Below you will find 12 point defects in crystals that contain gold, each with its density of states near the Fermi level and change in volume per atom as calculated in VASP with PBE.

```
crystal    crystal structure                                                                defect  DOS within 0.4 eV of the Fermi level (states/eV per atom)  change in volume (%)
Be5Au                  F-43m                                                                 5% Si                                                       0.17                   3.8
Li2AuP              P6_3/mmc                                                                25% Mg                                                       0.14                   1.4
NaAu2            cubic Laves                                            In-doped, cell of 24 atoms                                                       0.28                   1.2
ZnAu3                   Cmce                                                              4.17% In                                                       0.26                   1.0
TiAu                  P4/nmm                                            Nb-doped, cell of 32 atoms                                                       0.63                   0.3
Au4PbBi                I-4m2   Sn-doped, −0.8% biaxial strain in the (001) plane, cell of 24 atoms                                                       0.34                  -0.4
Mg3Au               P6_3/mmc  Cu-doped, −0.8% biaxial strain in the (0001) plane, cell of 32 atoms                                                       0.32                  -0.4
Au3Pt3Mo2               P4mm                                                              8.33% Zn                                                       1.50                  -0.5
AuSb2                   Pa-3                                                                25% Zn                                                       0.40                  -0.7
Hf2Au                 I4/mmm                                                                10% Nb                                                       0.59                  -1.0
LuInAu2              Heusler                                                                25% Sc                                                       0.39                  -1.4
TbCu4Au                F-43m                                            Hf-doped, cell of 24 atoms                                                       1.06                  -2.0
```

There is a tendency for a larger change in volume per atom to go with a lower density of states near the Fermi level. It is a tendency, not a strict rule. Compare Nb-doped TiAu with LuInAu2 with 25% Sc: the change in volume per atom is 0.3 % for Nb-doped TiAu and -1.4 % for LuInAu2 with 25% Sc, so Nb-doped TiAu has the larger change in volume per atom. Even so, its density of states near the Fermi level of 0.63 states/eV per atom is higher than the 0.39 states/eV per atom of LuInAu2 with 25% Sc. The density of states near the Fermi level ranges from 0.14 states/eV per atom for Li2AuP with 25% Mg up to 1.50 states/eV per atom for Au3Pt3Mo2 with 8.33% Zn.